VASP was used with PBE to calculate the density, band gap, net spin moment per atom and mean nearest-neighbour distance of the 10 crystals of space group Fm-3m tabulated below.

| crystal | density (g/cm³) | band gap (eV) | net moment per atom (μB) | mean nearest-neighbour distance (Å) |
|---|---|---|---|---|
| Ba2TaRuO6 | 7.986 | 0.0 | 0.10 | 2.191 |
| Ce2ZrZnO6 | 6.606 | 0.1 | 0.20 | 2.192 |
| KTl2MoF6 | 5.613 | 0.5 | 0.30 | 2.351 |
| NaNdZr2O6 | 5.223 | 0.0 | 0.30 | 2.240 |
| Cs2NaMoF6 | 4.559 | 2.1 | 0.30 | 2.338 |
| K2CrTlF6 | 3.971 | 2.3 | 0.30 | 2.260 |
| Cs2ZnMoF6 | 3.791 | 0.0 | 0.20 | 2.380 |
| Li6CoCl8 | 2.348 | 0.0 | 0.20 | 2.512 |
| Mg7Ti | 2.066 | 0.0 | 0.20 | 3.140 |
| K6MnCl8 | 1.927 | 2.7 | 0.33 | 2.886 |

Mg7Ti has the largest mean nearest-neighbour distance of all entries, at 3.140 Å. At the other end is Ba2TaRuO6, with 2.191 Å. As a rule, though not without exception, a larger mean nearest-neighbour distance is accompanied by a lower density in this set. The trend does not hold for KTl2MoF6 and K2CrTlF6. Although KTl2MoF6 has the larger mean nearest-neighbour distance of the two (2.351 Å versus 2.260 Å), its density of 5.613 g/cm³ is higher than that of K2CrTlF6 (3.971 g/cm³).

With PBE, volumes generally come out slightly above measured values, and densities slightly below.